UPET 0.3.1 was used with PET-MAD-S 1.6 to calculate the elastic constant C13, elastic constant C44, bulk modulus and Poisson's ratio of the 16 crystals that contain selenium tabulated below.

| crystal | C13 (GPa) | C44 (GPa) | bulk modulus (GPa) | Poisson's ratio |
|---|---|---|---|---|
| SeO3 (R-3c) | 91.40 | 209 | 148 | 0.1185 |
| SnPb5TeSe5 (P3m1) | 37.40 | 36 | 46 | 0.2918 |
| ScBSe3 (I-4m2) | 30.12 | 27 | 79 | 0.2682 |
| Sn2SeS (R-3m) | 40.93 | 40 | 52 | 0.2811 |
| Zn3Be2SeS4 (I-4m2) | 61.32 | 58 | 80 | 0.2675 |
| MgZn2SeS2 (I-4m2) | 53.43 | 38 | 65 | 0.3115 |
| CaLa2Se4 (I-42d) | 30.02 | 26 | 55 | 0.2717 |
| Ge3Se2S (P-3m1) | 42.65 | 55 | 57 | 0.2394 |
| CoPtSeO (R3m) | 111.44 | 54 | 173 | 0.3337 |
| Zn3Cd5SeS7 (R3m) | 43.11 | 17 | 62 | 0.3557 |
| HgPbSe2 (P4/mmm) | 29.41 | 18 | 52 | 0.3023 |
| Hg4Se3S (P3m1) | 33.97 | 13 | 48 | 0.3634 |
| Zn3Hg3Te5Se (P3m1) | 28.93 | 15 | 44 | 0.3245 |
| ThGeSe (I4/mmm) | 58.74 | 61 | 90 | 0.2478 |
| ZnCu2GeSe4 (I-4) | 51.39 | 38 | 62 | 0.3092 |
| Zn5HgTe4Se2 (P3m1) | 28.38 | 19 | 48 | 0.2974 |

Hg4Se3S has the highest Poisson's ratio of all entries, at 0.3634. At the other end is SeO3, with 0.1185. There is a broad tendency for a higher elastic constant C44 to go with a lower Poisson's ratio.

One counter-example is CoPtSeO, whose elastic constant C44 of 54 GPa is higher than the 26 GPa of CaLa2Se4. Even so, its Poisson's ratio is higher, at 0.3337 compared with 0.2717. Likewise, MgZn2SeS2 has a higher elastic constant C44 than Zn5HgTe4Se2 (38 GPa versus 19 GPa), whilst its Poisson's ratio is higher (0.3115 versus 0.2974).